A comparison of band gaps among crystals that contain sulfur

The following table summarises calculated band gaps for 14 crystals that contain sulfur, obtained with WC in GPAW. Before these calculations, the structures were relaxed with a different method, HSE06. The mean atomic mass given in the table is not a calculated result but follows directly from the chemical formula.

| crystal | mean atomic mass (u) | band gap (eV) |
|---|---|---|
| Cu2ZnSnS4 (I-4) | 54.9 | 0.176 |
| Mg5CdS6 (C2/m) | 35.5 | 1.984 |
| Cd6SeS5 (P-62m) | 76.1 | 0.330 |
| In2S3 (R-3c) | 65.2 | 0.375 |
| CdSn5S6 (C2/m) | 74.9 | 0.193 |
| Ca6SeS5 (P-62m) | 40.0 | 2.398 |
| Cd4TeSeS2 (Cm) | 90.0 | 0.293 |
| ZrSiS4 (I4_1/amd) | 41.3 | 1.383 |
| Pb4TeSeS2 (P2/m) | 137.4 | 0.204 |
| Mg6SeS5 (P-62m) | 32.1 | 3.191 |
| Cu2HgSiS4 (I-42m) | 60.5 | 0.363 |
| ZnGaAsS (R3m) | 60.5 | 0.792 |
| Pb2SeS (R-3m) | 131.4 | 0.322 |
| GeS2 (I-42d) | 45.6 | 2.664 |

On the whole, the band gap runs against the mean atomic mass, with crystals of higher mean atomic mass mostly showing a smaller band gap. The trend does not hold for every pair. For Cd6SeS5 the mean atomic mass is 76.1 u, higher than the 54.9 u of Cu2ZnSnS4, but the band gap of Cd6SeS5 is 0.330 eV, which is larger than the 0.176 eV found for Cu2ZnSnS4. Of the crystals listed, Mg6SeS5 has the largest band gap (3.191 eV), while the smallest band gap belongs to Cu2ZnSnS4 (0.176 eV).